We take 13 crystals of space group P4mm and compare their volume per atom and density, calculated with PBE using Quantum ESPRESSO. No calculation is needed for the mean atomic mass, since the formula fixes it.

```
crystal     mean atomic mass (u)  volume per atom (Å³)  density (g/cm³)
Co2NiPt                       93                 12.28           12.560
KIn2SbC                       81                 29.26            4.568
HfTiPb2O6                     74                 13.91            8.798
Al2CoNi2Pt                    71                 12.44            9.464
AlNi2Sb                       67                 15.01            7.362
Zr2HfVN4                      58                 11.42            8.505
HfTiCu2Si4                    58                 14.55            6.645
Fe2CoNi                       57                 11.43            8.327
CrFe2Ni                       56                 11.43            8.076
Ti7Al4Ag3                     55                 16.59            5.479
Ba2ScVN4                      53                 16.50            5.365
Zr2CN                         52                 12.59            6.875
CaTi2PbO6                     44                 13.35            5.459
```

Crystals with a higher density tend to have a smaller volume per atom, though not in every case. Compare Co2NiPt and Zr2HfVN4. The density of Co2NiPt is higher (12.560 g/cm³ against 8.505 g/cm³), but its volume per atom is larger (12.28 Å³ against 11.42 Å³). The mean atomic mass decides it here. For Co2NiPt it is 93 u, for Zr2HfVN4 only 58 u. Since density is that mass divided by the volume per atom, Co2NiPt ends up denser even though its volume per atom is larger. HfTiPb2O6 and CrFe2Ni likewise go against the tendency. Although HfTiPb2O6 has a higher density than CrFe2Ni (8.798 g/cm³ and 8.076 g/cm³), the volume per atom of HfTiPb2O6 is larger (13.91 Å³ and 11.43 Å³). Compared with CrFe2Ni, HfTiPb2O6 has more volume per atom but is still denser. Its atoms weigh 74 u on average, against 56 u for CrFe2Ni. With density equal to mean atomic mass over volume per atom, the heavier atoms explain the result. The largest volume per atom belongs to KIn2SbC, at 29.26 Å³, and the smallest volume per atom to Zr2HfVN4, at 11.42 Å³.